# Summary of work function and net spin moment per atom for single layers

Listed here are 14 single layers with their work function and net spin moment per atom, all calculated at the LDA level using SIESTA 5.4.2. Before the calculations, the structures were relaxed using rev-vdW-DF2.

| crystal | work function (eV) | net moment per atom (μB) |
|---|---|---|
| FeNiCl4 | 5.9 | 1.0 |
| TaCrTe4 | 5.0 | 0.4 |
| MnBi2P2I2 | 5.0 | 0.7 |
| TiCl3 | 5.4 | 0.2 |
| CoSnCl6 | 6.4 | 0.4 |
| MnPSe3 | 5.0 | 0.9 |
| CrCoS2Br2 | 5.8 | 0.5 |
| TiCrCl6 | 5.4 | 0.5 |
| FeI2 | 5.0 | 1.3 |
| Fe2NiSe3 | 4.5 | 0.0 |
| CrTe2 | 5.4 | 0.8 |
| CrPt3Se8 | 5.7 | 0.2 |
| FeCoP2S6 | 5.0 | 0.5 |
| CrAsSe4 | 5.8 | 0.3 |

In this table there is no clear relation between net spin moment per atom and work function.